**Change in volume per atom, distance to the site's neighbours and substitution energy of lanthanum-doped crystals: calculated values**

For each of 6 lanthanum-doped crystals, the change in volume per atom, distance to the site's neighbours and substitution energy were calculated with r2SCAN+rVV10 using the unnamed plane-wave code and are given in the table below.

| crystal | crystal structure | defect | change in volume (%) | mean distance to neighbours (Å) | substitution energy (eV) |
|---|---|---|---|---|---|
| TiO2 | I4_1/amd | La-doped, cell of 30 atoms | 7.311 | 2.31 | 3.8 |
| WS2 | P6_3/mmc | La-doped, cell of 24 atoms | 6.478 | 2.68 | 2.9 |
| MoTe2 | P6_3/mmc | La-doped, cell of 24 atoms | 5.318 | 3.01 | 0.2 |
| Sc2O3 | C2/m | La-doped, cell of 30 atoms | 4.320 | 2.38 | 1.8 |
| Ba3P4 | Fdd2 | La-doped, cell of 28 atoms | -2.037 | 3.15 | 0.0 |
| SrC2 | I4/mmm | La-doped, cell of 24 atoms | -2.089 | 2.84 | -0.3 |

As a rule, the change in volume per atom is larger for the crystals whose substitution energy is higher. Compare La-doped Sc2O3 and La-doped MoTe2. The substitution energy is 1.8 eV for La-doped Sc2O3 and 0.2 eV for La-doped MoTe2, and the change in volume per atom is 4.320 % for La-doped Sc2O3 and 5.318 % for La-doped MoTe2. The crystal with the higher substitution energy thus has the smaller change in volume per atom, against the tendency. The substitution energy ranges from -0.3 eV for La-doped SrC2 to 3.8 eV for La-doped TiO2. All defects are neutral, and defect energies refer to atoms exchanged with the pure elements.